Below are 9 crystals of space group Fm-3m. Their mean nearest-neighbour distances were computed at the PET-OMAD-S level with UPET 0.3.1. The calculations do not produce the mean atomic mass. That value is fixed by the composition of each crystal.

| crystal | mean atomic mass (u) | mean nearest-neighbour distance (Å) |
|---|---|---|
| RbW2O6 | 61.0 | 2.032 |
| Sr2NbAlO6 | 39.1 | 2.082 |
| BaCaTi2O6 | 36.9 | 2.118 |
| Ba2ScSbS6 | 63.4 | 2.673 |
| Cs2PtBr6 | 104.5 | 2.761 |
| Cs2NaYCl6 | 59.0 | 2.849 |
| Cs2TlBiCl6 | 89.2 | 2.978 |
| Cs2AgBiI6 | 134.4 | 3.191 |
| Rb3W | 110.1 | 3.721 |

The mean nearest-neighbour distance and the mean atomic mass go roughly hand in hand here. A larger mean nearest-neighbour distance generally comes with a higher mean atomic mass. An example against the trend is BaCaTi2O6 compared with RbW2O6. With 2.118 Å against 2.032 Å, BaCaTi2O6 has the larger mean nearest-neighbour distance. Its mean atomic mass, however, is lower: 36.9 u against 61.0 u. Calculations of this kind do not tell us whether all of these crystals can be made. Some of them exist only on paper.